## Crystals that contain scandium: elastic constant C13 and minimum optical phonon frequency

Using SevenNet-0 as implemented in SevenNet 0.13.0, the elastic constant C13 and minimum optical phonon frequency were computed for 11 crystals that contain scandium. The table summarizes these values.

| crystal | structure | C13 (GPa) | min. optical phonon at Γ (cm⁻¹) |
|---|---|---|---|
| LiSc4Pb | P-6m2 | 29.30 | -55 |
| Sc4CdPb | P-6m2 | 40.53 | 26 |
| Sc4ZnPb | P-6m2 | 40.61 | 30 |
| ScInCu2O4 | P312 | 97.24 | 34 |
| Sc4HgPb | P-6m2 | 45.97 | 34 |
| Sc2Zn2CdO6 | R3m | 89.37 | 46 |
| ScAlBi2O6 | R3 | 46.07 | 75 |
| ScZnInO4 | R3m | 91.92 | 78 |
| Sc2AgGeN4 | P-6m2 | 110.92 | 80 |
| ScGaO3 | R32 | 127.18 | 159 |
| ScAlO3 | R3c | 106.50 | 227 |

The elastic constant C13 ranges from 29.30 GPa for LiSc4Pb to 127.18 GPa for ScGaO3. The elastic constant C13 and the minimum optical phonon frequency tend to rise together: most crystals with a higher elastic constant C13 also have a higher minimum optical phonon frequency. Not every pair follows this rule. With 97.24 GPa against 46.07 GPa, ScInCu2O4 has a higher elastic constant C13 than ScAlBi2O6, but its minimum optical phonon frequency is lower: 34 cm⁻¹ compared with 75 cm⁻¹. The 4 crystals that contain lead have a mean elastic constant C13 of 39.10 GPa, compared with 95.60 GPa for the others. Exchanging one element for its heavier neighbour in the same group does not shift the elastic constant C13 consistently, as the series Sc4ZnPb 40.61 GPa, Sc4CdPb 40.53 GPa, Sc4HgPb 45.97 GPa shows.

Imaginary phonon frequencies are listed in the table as negative numbers. Where such a value appears, the structure is not stable in the form given. It should be kept in mind that such calculations do not establish whether each of these crystals can be synthesized. Some are known only as theoretical structures.